We calculated the Debye temperature, elastic constant C12, density and volume per atom of 9 crystals that contain nickel with PET-OMat-S, running the calculations in UPET. The table gathers the results.

| crystal | elastic Debye temperature (K) | C12 (GPa) | density (g/cm³) | volume per atom (Å³) |
|---|---|---|---|---|
| Co4NiSi10 (I4/mmm) | 519 | 105.3 | 4.956 | 12.85 |
| TiAl3Ni4 (Im-3m) | 460 | 133.1 | 6.066 | 12.44 |
| NiRu (P4/mmm) | 457 | 186.3 | 10.755 | 12.33 |
| Ti4Co4NiRu (P4/mmm) | 451 | 157.0 | 7.512 | 12.97 |
| CoNi2Cu (I-4m2) | 437 | 160.1 | 9.033 | 11.02 |
| CoNi2IrSi8 (P4mm) | 386 | 99.0 | 5.984 | 13.72 |
| Mg3Ni (Cu3Au type) | 375 | 55.9 | 3.105 | 17.59 |
| In8Ni2AgAu (P422) | 153 | 52.3 | 8.906 | 20.83 |
| NiCuPt (half-Heusler) | 78 | 145.4 | 11.875 | 14.79 |

Sort the rows by Debye temperature and the volume per atom mostly drops as you go, so a higher Debye temperature usually means a smaller volume per atom. The trend breaks for Co4NiSi10 and CoNi2Cu: Co4NiSi10 has a higher Debye temperature (519 K, against 437 K for CoNi2Cu), but the volume per atom of Co4NiSi10 is larger, at 12.85 Å³ against 11.02 Å³. A mean Debye temperature of 448 K for the 4 crystals that contain cobalt stands against 305 K for all the others.